Table of maximum atomic spin moment and maximum gap near the Fermi level for point defects in crystals that contain lithium

For 13 point defects in crystals that contain lithium, the maximum atomic spin moment and maximum gap near the Fermi level were calculated with LDA. The calculations were run in GPAW, and the results are collected in the table. Prior to these calculations, the structures were relaxed with r2SCAN.

```
crystal     crystal structure                                   defect  max. spin moment of an atom (μB)  max. gap near the Fermi level (eV)
Li2TiO3                  C2/c      Li-on-Ti antisite, cell of 36 atoms                              0.36                                2.33
LiGe2N3                Cmc2_1                C-doped, cell of 36 atoms                              0.24                                1.78
Li7NbO6                    R3        Nb interstitial, cell of 29 atoms                              0.57                                2.36
LiInTe2                 I-42d      Li-on-In antisite, cell of 32 atoms                              0.00                                1.32
LiAsF6                    R-3               Si-doped, cell of 32 atoms                              0.12                                5.46
LiSi2N3                Cmc2_1         H interstitial, cell of 37 atoms                              0.08                                3.40
Li2TaSbO6                  R3               Hf-doped, cell of 40 atoms                              0.05                                3.08
Li2In2SeS3                 C2                                  8.33% P                              0.27                                1.15
LiTaO3                    R3c                                  16.7% N                              0.27                                1.93
LiNbO3                    R3c               Pt-doped, cell of 40 atoms                              0.35                                1.71
LiIO3                    P6_3               Sn-doped, cell of 30 atoms                              0.12                                2.50
LiCl                rock salt               Zn-doped, cell of 54 atoms                              0.42                                3.47
LiC                      Immm  far pair of B dopants, cell of 32 atoms                              0.14                                1.75
```

The largest maximum atomic spin moment in the table is found for the Nb interstitial in Li7NbO6 (0.57 μB), the smallest for the Li-on-In antisite in LiInTe2 (0.00 μB). The maximum atomic spin moment cannot be told from the maximum gap near the Fermi level here, since no clear relation between the two is found.